The table below covers 14 crystals of space group I-4m2 that contain sulfur. Its columns give the volume per atom and band gap. None of these values was measured. They come from LDA calculations in SIESTA 5.4.2. Unlike the other columns, the mean atomic mass depends only on the formula.

```
crystal,volume per atom (Å³),mean atomic mass (u),band gap (eV)
Mg5SeS4,23.1,33,2.918
Be5SeS4,14.2,25,2.672
LiBeAgS2,14.4,38,1.496
Mg2CdHg2S5,23.8,72,1.031
Al2CuAsS2,19.2,43,1.007
Cd5SeS4,24.7,77,0.978
LiZnAgS2,16.2,49,0.513
Cd5TeSe2S2,27.1,91,0.511
Cd3Hg2S5,24.4,90,0.426
LiCuAgS2,15.1,48,0.000
ZrTiS4,20.4,45,0.000
ZnHg4S5,23.6,103,0.000
CdHg4S5,24.7,108,0.000
CdHgSeS,26.4,106,0.000
```

Crystals with a larger band gap tend to have a lower mean atomic mass. Cd5SeS4 and ZrTiS4 break the pattern. Cd5SeS4 has the larger band gap, at 0.978 eV against 0.000 eV. Its mean atomic mass, 77 u, is higher than the 45 u of ZrTiS4.

A similar band gap does not mean a similar mean atomic mass. LiZnAgS2 and Cd5TeSe2S2 show this: 0.513 eV and 0.511 eV for the band gap, but 49 u and 91 u for the mean atomic mass. Among the crystals that contain selenium, 5 in all, the mean band gap is 1.416 eV. Among the others it is 0.497 eV. Measured band gaps are usually larger than those calculated with LDA.